All entries in the table below, the mean nearest-neighbour distance and surface energy of 9 films that contain zinc, are results of calculations with PET-OMat-S performed in UPET 0.3.1.

| crystal | crystal structure | film | mean nearest-neighbour distance (Å) | surface energy (J/m²) |
|---|---|---|---|---|
| LaMg2Zn2(100) | I4/mmm | 8.6 Å | 2.79 | 0.8 |
| Mg2Zn2HgTe5(11-20) | R3m | 9.1 Å | 2.71 | 0.2 |
| Zn5Au(10-10) | P-62m | 16.5 Å | 2.68 | 0.8 |
| ZnSiSb2(11-20) | R3m | 8.6 Å | 2.59 | 0.4 |
| Zn3Ge(100) | I4/mmm | 8.1 Å | 2.56 | 0.4 |
| Zn3Cd2Te2S3(11-20) | R3m | 6.3 Å | 2.46 | 0.2 |
| MgZnSeS(11-20) | P3m1 | 6.1 Å | 2.37 | 0.4 |
| ZnHgS2(11-20) | P3m1 | 8.0 Å | 2.36 | 0.2 |
| MgZnO2(010) | Cmmm | 7.9 Å | 1.92 | 2.9 |

In this set, no crystal exceeds LaMg2Zn2(100) in mean nearest-neighbour distance (2.79 Å), and none falls below MgZnO2(010) (1.92 Å). In this table, the surface energy and the mean nearest-neighbour distance show no clear relation to each other.